# Comparison of crystals that contain gold by calculated minimum direct gaps

The table reports minimum direct gaps for 8 crystals that contain gold. These values were not measured but calculated, with HSE06@PBE in GPAW 26.7.0. Prior to these calculations, the structures were relaxed with PBEsol. The mean atomic mass listed in the table is obtained from the formula alone, not from the calculations.

| crystal | structure | mean atomic mass (u) | minimum direct gap (eV) |
|---|---|---|---|
| InAg6AuS4 | R-3 | 90.60 | 1.437 |
| Rb2Zr2Au2PN3 | Fmm2 | 82.03 | 1.089 |
| AuBiTe2O8 | P2 | 65.76 | 2.095 |
| InAuS3 | C2/c | 81.59 | 1.336 |
| KAuO2 | Cmcm | 67.02 | 3.846 |
| Au2S | Pn-3m | 142.00 | 2.568 |
| Zn3AuSbO6 | R-3c | 55.53 | 1.106 |
| AgAu3O2 | R-3m | 121.80 | 1.938 |

Values of the minimum direct gap range from 1.089 eV for Rb2Zr2Au2PN3 to 3.846 eV for KAuO2. For the crystals considered here, mean atomic mass and minimum direct gap vary largely independently of each other. The crystals AuBiTe2O8 and KAuO2 have nearly the same mean atomic mass (65.76 u and 67.02 u) but clearly different minimum direct gaps (2.095 eV and 3.846 eV).